The table lists the mean nearest-neighbour distance, shear modulus and density of 12 crystals of space group P-43m, calculated with SevenNet-0 in SevenNet 0.13.0.

\begin{tabular}{lrrr}
\hline
crystal & mean nearest-neighbour distance (Å) & shear modulus (GPa) & density (g/cm³) \\
\hline
Cd4Se3S & 2.63 & 14 & 5.14 \\
Y4ZnP4O & 2.28 & 40 & 4.50 \\
Zn3CdTe4 & 2.71 & 14 & 5.46 \\
Zn3CdO4 & 2.04 & 32 & 5.74 \\
Zn4S3O & 2.18 & 29 & 4.31 \\
ZnCd3O4 & 2.10 & 23 & 6.14 \\
Ga3InAs4 & 2.52 & 23 & 5.14 \\
Na3Li4AgS4 & 2.66 & 12 & 2.35 \\
Ge3C5 & 1.76 & 124 & 5.64 \\
GeSn4C3 & 2.27 & 35 & 6.45 \\
Al3InP4 & 2.41 & 33 & 3.00 \\
In4BiAs3 & 2.74 & 13 & 5.76 \\
\hline
\end{tabular}

At 124 GPa, the shear modulus of Ge3C5 is the highest in the table. At 12 GPa, that of Na3Li4AgS4 is the lowest. A higher shear modulus tends to go with a smaller mean nearest-neighbour distance. Al3InP4 goes against this: its shear modulus is higher than that of ZnCd3O4 (33 GPa against 23 GPa), yet its mean nearest-neighbour distance is larger (2.41 Å against 2.10 Å).